This entry collects 18 films with (001) faces. For each one, the mean nearest-neighbour distance and surface energy were calculated with PET-MAD-S 1.6, and the runs were done in UPET 0.3.1.

\begin{tabular}{lrrrr}
\hline
crystal & crystal structure & film & mean nearest-neighbour distance (Å) & surface energy (J/m²) \\
\hline
ZrTi2N3(001) & Immm & 18.6 Å & 2.116 & 3.133 \\
Sc2AlN3(001) & Immm & 13.9 Å & 2.091 & 3.029 \\
ZrTi4N5(001) & Immm & 15.3 Å & 2.078 & 3.005 \\
OsSi(001) & P2\_13 & 4.7 Å & 2.404 & 2.824 \\
Rh(001) & fcc & 3.8 Å & 2.581 & 2.671 \\
RhRu2(001) & C2/c & 4.2 Å & 2.509 & 2.580 \\
RuSi(001) & P2\_13 & 7.1 Å & 2.417 & 2.341 \\
VPt2(001) & Immm & 16.8 Å & 2.680 & 2.149 \\
TaNb2CN2(001) & Immm & 18.9 Å & 2.157 & 1.833 \\
Al2O3(001) & C2/m & 16.4 Å & 1.768 & 1.721 \\
RuP4(001) & P-1 & 18.8 Å & 2.217 & 1.481 \\
Al3Ru2(001) & I4/mmm & 21.5 Å & 2.534 & 1.459 \\
ZnP2(001) & P2\_1/c & 7.4 Å & 2.199 & 0.868 \\
TiO2(001) & P2\_1/c & 5.0 Å & 1.813 & 0.833 \\
PtSn4(001) & Ccce & 9.8 Å & 2.676 & 0.605 \\
In(001) & I4/mmm & 4.6 Å & 3.308 & 0.476 \\
BiVO4(001) & I4\_1/a & 5.8 Å & 1.810 & 0.393 \\
SnF2(001) & P2\_12\_12\_1 & 12.3 Å & 2.074 & 0.124 \\
\hline
\end{tabular}

Within this table, the surface energy and the mean nearest-neighbour distance look unrelated. The surface energy spans a range from 0.124 J/m² for SnF2(001) up to 3.133 J/m² for ZrTi2N3(001), which mark the lowest and highest values in the set.